**A look at maximum zone-centre phonon frequency without LO shift, density and shear modulus in crystals of space group C2/m**

The following table brings together 9 crystals of space group C2/m, with maximum zone-centre phonon frequency without LO shift, density and shear modulus for each, as calculated with SevenNet-0 in the program SevenNet.

```
crystal   max. phonon at Γ, no LO shift (cm⁻¹)  density (g/cm³)  shear modulus (GPa)
YSc2N3                                   654.2              4.8               102.45
YSc4InN6                                 621.2              5.3                94.07
ZrHfW2C4                                 611.5             12.4                86.58
TaZn2N3                                  654.9              9.3                52.25
Cu2AgPt                                  218.2             12.3                37.05
AlGaS3                                   366.8              3.3                31.72
Ti2V2WMo                                 204.8              8.2                30.02
Ti3SiSe8                                 359.9              5.1                28.15
Bi4SbIO4                                 360.0              8.7                18.48
```

Broadly speaking, a higher maximum zone-centre phonon frequency without LO shift goes hand in hand with a higher shear modulus in this table. The comparison between TaZn2N3 and YSc4InN6 breaks the pattern. The maximum zone-centre phonon frequency without LO shift is 654.9 cm⁻¹ for TaZn2N3 and 621.2 cm⁻¹ for YSc4InN6, but the shear modulus of TaZn2N3, 52.25 GPa, is lower than the 94.07 GPa found for YSc4InN6.

These calculations say nothing about whether each crystal can be made in practice, and a few of them have so far existed only on paper.